**Comparing band gap and effective hole mass across crystals that contain lead**

Each row of the table is one of 6 crystals that contain lead. The columns hold band gap and effective hole mass, and these were computed in VASP 6.6.1 with mBJ. The crystal structures were relaxed beforehand with PBEsol, a different method from the one used for these values.

```
crystal    structure  band gap (eV)  hole mass (mₑ)
SrHf2PbO6   P4_2/mcm          4.368           0.700
SrHf2PbO6     P4/nbm          4.252           1.335
PbSe2O5       P2_1/c          3.894           1.601
PbS2O5        P2_1/c          5.175           1.786
PbTe2O5       P2_1/c          3.433           1.843
Pb2O3         P2_1/c          1.595           2.021
```

For most crystals here, the effective hole mass and the band gap change in opposite directions. A larger effective hole mass usually comes with a smaller band gap. The tendency does not hold everywhere. Take PbS2O5 and SrHf2PbO6 (P4/nbm). The effective hole mass of PbS2O5 is 1.786 mₑ and that of SrHf2PbO6 (P4/nbm) is 1.335 mₑ, so PbS2O5 has the larger effective hole mass. Even so, the band gap of PbS2O5 is larger than that of SrHf2PbO6 (P4/nbm), 5.175 eV compared with 4.252 eV.

Consider the series PbS2O5 1.786 mₑ, PbSe2O5 1.601 mₑ, PbTe2O5 1.843 mₑ. Only one element changes, moving down a group, but the effective hole mass neither rises nor falls all the way. The effective hole mass is largest for Pb2O3 (2.021 mₑ) and smallest for SrHf2PbO6 (P4_2/mcm) (0.700 mₑ).